# Properties of crystals of space group P4/mmm that contain titanium: density and mean nearest-neighbour distance

In the following table, 7 crystals of space group P4/mmm that contain titanium are compared by their density and mean nearest-neighbour distance, as calculated with EAM in LAMMPS. The chemical formula fixes the mean atomic mass, so this quantity requires no calculation.

```
crystal  mean atomic mass (u)  density (g/cm³)  mean nearest-neighbour distance (Å)
TiAl                    37.42            3.715                                 2.83
Ti2AlCu                 46.57            4.823                                 2.77
TiAlNi6                 53.38            7.291                                 2.57
TiFe2Mo                 63.88            7.698                                 2.60
ZrTi                    69.55            5.699                                 3.03
TiMo5                   87.94            9.217                                 2.74
TiAg3                   92.87            8.867                                 2.89
```

A higher density tends to go with a higher mean atomic mass, although the relation is not strict. Compared with ZrTi, TiAlNi6 has a higher density (7.291 g/cm³ versus 5.699 g/cm³) but a lower mean atomic mass (53.38 u versus 69.55 u), contrary to the general pattern. Although its atoms are heavier, ZrTi is the less dense of the two, because they take up more room: 20.3 Å³ per atom against 12.2 Å³ for TiAlNi6. Separating the 3 crystals that contain aluminium from the rest gives mean density values of 5.276 g/cm³ and 7.870 g/cm³ respectively. Values of the density extend from 9.217 g/cm³ in the case of TiMo5 to 3.715 g/cm³ in the case of TiAl.